The table below lists the formation energy and volume per atom of 14 crystals that contain sulfur. All values were calculated with PET-OMAD-S in UPET.

| crystal | formation energy (eV/atom) | volume per atom (Å³) |
|---|---|---|
| MgS (zinc blende) | −1.4199 | 22.54 |
| ZrS2 (P4_2/nmc) | −1.4054 | 20.05 |
| MgAl2Se2S2 (I4_1md) | −1.0807 | 20.29 |
| Mg4Te2SeS (Imm2) | −1.0373 | 22.44 |
| CaHf2W2S6 (P4/mmm) | −0.9861 | 18.89 |
| NbPbS2 (P6_3/mmc) | −0.9818 | 21.33 |
| CdPb3S4 (R-3m) | −0.5424 | 24.08 |
| Zn3CdTe2S2 (Cmm2) | −0.5256 | 24.75 |
| Zn2Cd2Te3S (Pm) | −0.3936 | 28.63 |
| ZnCu2PbS4 (I-4) | −0.3880 | 20.15 |
| AgHgAsS3 (Cc) | −0.1505 | 21.50 |
| Ag6SbPS6 (R3) | −0.1106 | 20.73 |
| Ag2BiPS4 (C2/m) | −0.1054 | 18.96 |
| Hg4TeSeS2 (Pmmm) | −0.0456 | 22.72 |

Of all the crystals in the table, Hg4TeSeS2 has the highest formation energy, at −0.0456 eV/atom, and MgS has the lowest formation energy, at −1.4199 eV/atom. If we compare the formation energy with the volume per atom, no clear pattern appears. Knowing one of them here does not tell us much about the other. For Zn2Cd2Te3S the formation energy is −0.3936 eV/atom, and for ZnCu2PbS4 it is −0.3880 eV/atom, which is very close. The volume per atom of the two is not close at all: 28.63 Å³ compared with 20.15 Å³. It helps to compare groups. Among the 3 crystals that contain silver, the formation energy averages −0.1222 eV/atom, whereas the remaining crystals average −0.8006 eV/atom.